The table below lists the band gap, electron affinity and surface energy of 15 films that contain lead, all calculated with PBEsol in GPAW.

<table>
<tr><th>crystal</th><th>crystal structure</th><th>film</th><th>band gap (eV)</th><th>electron affinity (eV)</th><th>surface energy (J/m²)</th></tr>
<tr><td>Pb2SeS(11-20)</td><td>P3m1</td><td>6.3 Å</td><td>0.42</td><td>4.21</td><td>0.50</td></tr>
<tr><td>GePb2C(11-20)</td><td>R3m</td><td>4.0 Å</td><td>0.48</td><td>4.00</td><td>0.48</td></tr>
<tr><td>PbTe(100)</td><td>NiAs type</td><td>8.9 Å</td><td>0.55</td><td>3.94</td><td>0.31</td></tr>
<tr><td>SnPbSeS(11-20)</td><td>P3m1</td><td>6.2 Å</td><td>0.70</td><td>4.15</td><td>0.39</td></tr>
<tr><td>Pb6SeS5(10-10)</td><td>P-3m1</td><td>7.3 Å</td><td>0.89</td><td>4.22</td><td>0.42</td></tr>
<tr><td>Sn2PbO3(010)</td><td>P2_1/m</td><td>7.9 Å</td><td>0.94</td><td>3.53</td><td>0.46</td></tr>
<tr><td>SnPb2TeSe2(100)</td><td>Imm2</td><td>4.4 Å</td><td>0.95</td><td>3.61</td><td>0.24</td></tr>
<tr><td>Pb4TeSe2S(100)</td><td>I4/mmm</td><td>6.2 Å</td><td>1.05</td><td>3.22</td><td>0.24</td></tr>
<tr><td>SnPbTeSe(11-20)</td><td>R3m</td><td>4.4 Å</td><td>1.05</td><td>3.62</td><td>0.26</td></tr>
<tr><td>Sn2Pb3S5(010)</td><td>C2/m</td><td>5.8 Å</td><td>1.31</td><td>3.00</td><td>0.13</td></tr>
<tr><td>PbBrF(100)</td><td>P4/nmm</td><td>6.2 Å</td><td>2.52</td><td>3.36</td><td>0.35</td></tr>
<tr><td>SnPbOF2(100)</td><td>Pmmn</td><td>8.0 Å</td><td>2.59</td><td>3.32</td><td>0.28</td></tr>
<tr><td>PbCl2(100)</td><td>Pnma</td><td>15.1 Å</td><td>2.81</td><td>2.92</td><td>0.41</td></tr>
<tr><td>WPbO4(001)</td><td>I4_1/a</td><td>11.9 Å</td><td>2.86</td><td>4.20</td><td>0.29</td></tr>
<tr><td>CsPbBr3(010)</td><td>Pnma</td><td>9.1 Å</td><td>3.15</td><td>2.75</td><td>0.18</td></tr>
</table>

Looking at the electron affinity, the values span from 2.75 eV for CsPbBr3(010) to 4.22 eV for Pb6SeS5(10-10). Crystals with a larger electron affinity mostly have a smaller band gap, although the trend is not strict. One exception to this is WPbO4(001), which has a larger electron affinity than Sn2PbO3(010) (4.20 eV against 3.53 eV), yet its band gap of 2.86 eV is larger than the 0.94 eV of Sn2PbO3(010).